We have now completed PBE calculations in CP2K for 9 crystals that contain oxygen, and the table below gives the resulting effective hole mass, effective electron mass, mean nearest-neighbour distance and band gap for each of them.

| crystal | hole mass (mₑ) | electron mass (mₑ) | mean nearest-neighbour distance (Å) | band gap (eV) |
|---|---|---|---|---|
| KLaZrHfO6 (I-4) | 1.333 | 2.111 | 2.193 | 3.683 |
| Ba2ZrHf2TiPb2O12 (Fmmm) | 0.565 | 0.872 | 2.220 | 2.685 |
| La2SO2 (P-3m1) | 1.537 | 0.756 | 2.558 | 2.996 |
| CaHfSnPbO6 (Pmm2) | 0.693 | 0.561 | 2.141 | 2.853 |
| AlGaBi2O6 (R3) | 1.633 | 0.510 | 2.020 | 2.745 |
| BaSi2O5 (C2/m) | 2.347 | 0.493 | 1.833 | 3.327 |
| Y2Te2O (P-6m2) | 0.564 | 0.475 | 2.738 | 0.557 |
| BaSrZrSnO6 (Pmmm) | 1.191 | 0.380 | 2.267 | 2.822 |
| HfGeO4 (Pmn2_1) | 1.771 | 0.350 | 1.963 | 1.738 |

The mean nearest-neighbour distance ranges from 1.833 Å for BaSi2O5 up to 2.738 Å for Y2Te2O. On the whole, crystals with a larger effective hole mass tend to have a smaller mean nearest-neighbour distance, although the trend is not without exceptions. Against this trend, La2SO2 combines a larger effective hole mass than CaHfSnPbO6 (1.537 mₑ versus 0.693 mₑ) with a mean nearest-neighbour distance that is larger (2.558 Å versus 2.141 Å). The mean nearest-neighbour distance of Ba2ZrHf2TiPb2O12 and of Y2Te2O differs clearly (2.220 Å and 2.738 Å) even though their effective hole mass is nearly identical (0.565 mₑ and 0.564 mₑ).